I run PBEsol calculations in VASP for 12 crystals that contain zinc, and the table shows the resulting Poisson's ratio, transverse speed of sound and minimum optical phonon frequency.

| crystal | structure | Poisson's ratio | transverse speed of sound (km/s) | min. optical phonon at Γ (cm⁻¹) |
|---|---|---|---|---|
| Zn3Hg2Te5 | I-4m2 | 0.3205 | 1.68 | 18.2 |
| Zn2Cd4Se3S3 | P3m1 | 0.3548 | 1.93 | 24.0 |
| Zn3CdHgSe5 | Imm2 | 0.3402 | 1.88 | 25.6 |
| SrZnNF | P4/nmm | 0.3489 | 2.29 | 45.7 |
| Zn2SeO | P-4m2 | 0.3543 | 2.29 | 56.9 |
| ZnSnAs2 | I-42d | 0.2769 | 2.41 | 58.5 |
| K2ZnH4 | I4/mmm | 0.2062 | 2.68 | 82.5 |
| Ca2ZnO3 | P-3m1 | 0.3397 | 3.29 | 89.2 |
| LuZnInNi | F-43m | 0.3262 | 2.00 | 104.5 |
| Sc3ZnC | Pm-3m | 0.2811 | 3.58 | 111.6 |
| ZnCuP | half-Heusler | 0.3507 | 2.46 | 122.4 |
| MnZnC2O6 | R-3 | 0.3182 | 3.49 | 149.0 |

The minimum optical phonon frequency ranges from 18.2 cm⁻¹ for Zn3Hg2Te5 up to 149.0 cm⁻¹ for MnZnC2O6. I see a tendency for the minimum optical phonon frequency to be higher in crystals whose transverse speed of sound is higher. ZnSnAs2 and LuZnInNi go against this: ZnSnAs2 has the higher transverse speed of sound (2.41 km/s against 2.00 km/s), yet its minimum optical phonon frequency is lower, 58.5 cm⁻¹ against 104.5 cm⁻¹. I find the same kind of exception when I compare Ca2ZnO3 with ZnCuP. With 3.29 km/s against 2.46 km/s, Ca2ZnO3 has the higher transverse speed of sound, and still its minimum optical phonon frequency is lower: 89.2 cm⁻¹, where ZnCuP gives 122.4 cm⁻¹. The crystals that contain selenium (3 of them) have a mean minimum optical phonon frequency of 35.5 cm⁻¹, the others one of 86.8 cm⁻¹.